## Work function and density of states near the Fermi level for films that contain zirconium

Below are the work function and density of states near the Fermi level of 12 films that contain zirconium, as calculated using r2SCAN in GPAW. Relaxed structures from PBEsol served as the starting point for these calculations.

| crystal | crystal structure | film | work function (eV) | DOS within 0.2 eV of the Fermi level (states/eV per atom) |
|---|---|---|---|---|
| ZrHf2WC4(010) | C2/m | 4.8 Å | 3.615 | 0.36 |
| ZrNiGe2(100) | Pmn2_1 | 7.8 Å | 4.090 | 0.42 |
| ZrVWC2(11-20) | R3m | 4.6 Å | 3.443 | 0.48 |
| ZrTaSi4(110) | – | 7 Å, Ta at the surface | 3.845 | 0.52 |
| ZrHfSi2(010) | Pmc2_1 | 15.7 Å | 3.896 | 0.53 |
| ZrCuSiAs(100) | P4/nmm | 3.6 Å | 4.768 | 0.59 |
| ZrRuAs(10-10) | P-62m | 5.7 Å | 3.724 | 0.67 |
| Zr2Ir(101) | I4/mcm | 6.4 Å | 3.834 | 1.08 |
| Zr3Ga2(100) | P4/mbm | 7.3 Å | 3.772 | 1.31 |
| Zr3Hf(11-20) | P-6m2 | 4.8 Å | 3.250 | 1.36 |
| ZrHf(111) | – | 10 Å, Hf at the surface | 4.480 | 1.50 |
| ZrTa(111) | – | 10 Å, Ta at the surface | 4.596 | 1.67 |

The largest work function belongs to ZrCuSiAs(100) (4.768 eV) and the smallest to Zr3Hf(11-20) (3.250 eV). Comparing work function with density of states near the Fermi level across the table shows no obvious pattern.